### Point defects in crystals that contain strontium: maximum atomic spin moment and change in volume per atom

The table lists maximum atomic spin moment and change in volume per atom for 6 point defects in crystals that contain strontium. All values were calculated with HISS in the unnamed plane-wave code.

```
crystal	crystal structure	defect	max. spin moment of an atom (μB)	change in volume (%)
SrAgBiSe3	P2_1/m	Hf-doped, cell of 24 atoms	0.31	-2.3
SrHfO3	I4/mcm	Sc-doped, cell of 30 atoms	0.75	-1.6
SrTiO3	I4/mcm	Ir-doped, cell of 40 atoms	0.59	0.4
SrWO4	I4_1/a	K-doped, cell of 24 atoms	0.40	2.5
Sr3V2O8	R-3m	P-doped, cell of 52 atoms	0.44	4.1
SrZrO3	Pnma	8.33% P	0.55	7.9
```

In this table, maximum atomic spin moment and change in volume per atom show no clear relation. The maximum atomic spin moment is largest for Sc-doped SrHfO3 and smallest for Hf-doped SrAgBiSe3, at 0.75 μB and 0.31 μB respectively.